Gap between filled and empty levels and change in volume per atom across a set of point defects in crystals that contain oxygen

For 6 point defects in crystals that contain oxygen, we collect here the gap between filled and empty levels and change in volume per atom as calculated with r2SCAN+rVV10+SOC using the unnamed code.

```
crystal  crystal structure                      defect  gap between filled and empty levels (eV)  change in volume (%)
PbO2                  Pa-3                      25% Ge                                     0.028                -9.034
PbO                 P6_3mc  Bi-doped, cell of 32 atoms                                     0.000                -0.544
NbAlO4                C2/m                    16.7% Ga                                     4.025                 0.966
TiO2              I4_1/amd                      25% Pd                                     1.475                 0.980
GaAgO2                R-3m  Pb-doped, cell of 52 atoms                                     0.000                 3.006
ZnO            zinc blende                    6.25% Pb                                     1.571                 3.556
```

For these crystals, the change in volume per atom and the gap between filled and empty levels appear to vary independently of each other. Compare NbAlO4 with 16.7% Ga (change in volume per atom 0.966 %, gap between filled and empty levels 4.025 eV) with TiO2 with 25% Pd (change in volume per atom 0.980 %, gap between filled and empty levels 1.475 eV): nearly equal in change in volume per atom, yet clearly apart in gap between filled and empty levels.